This table brings together the shear modulus, elastic constant C12 and effective hole mass of 13 crystals that contain zirconium. The numbers come from calculations with PBEsol in Quantum ESPRESSO 7.5.

\begin{tabular}{lrrrr}
\hline
crystal & structure & shear modulus (GPa) & C12 (GPa) & hole mass (mₑ) \\
\hline
ZrCO4 & I4\_1/amd & 112 & 29 & 2.18 \\
ZrSi2SnO8 & I-4m2 & 95 & 58 & 2.30 \\
BaSrZr2O6 & Fm-3m & 97 & 80 & 1.22 \\
BaZrO3 & cubic perovskite & 99 & 83 & 1.20 \\
ZrNiGe & half-Heusler & 87 & 94 & 0.59 \\
ZrRuTe & half-Heusler & 67 & 109 & 0.73 \\
ZrSO & P2\_13 & 55 & 110 & 0.63 \\
ZrCoP & half-Heusler & 89 & 114 & 1.21 \\
MgZrInIr & F-43m & 53 & 128 & 0.56 \\
Ca2ZrTiO6 & P4/mmm & 96 & 147 & 1.48 \\
Zr2CN4 & P-3m1 & 33 & 147 & 2.62 \\
ZrCdO3 & R32 & 41 & 149 & 1.52 \\
ZrAl2Ru & F-43m & 41 & 152 & 0.45 \\
\hline
\end{tabular}

Among these crystals, ZrAl2Ru has the highest elastic constant C12, at 152 GPa, while ZrCO4 has the lowest elastic constant C12, at 29 GPa. Crystals with a higher shear modulus mostly have a lower elastic constant C12, though the trend is not strict. An exception to this trend shows up with Ca2ZrTiO6 and ZrRuTe. Although Ca2ZrTiO6 has the higher shear modulus of the two (96 GPa against 67 GPa), its elastic constant C12 is higher, at 147 GPa against 109 GPa.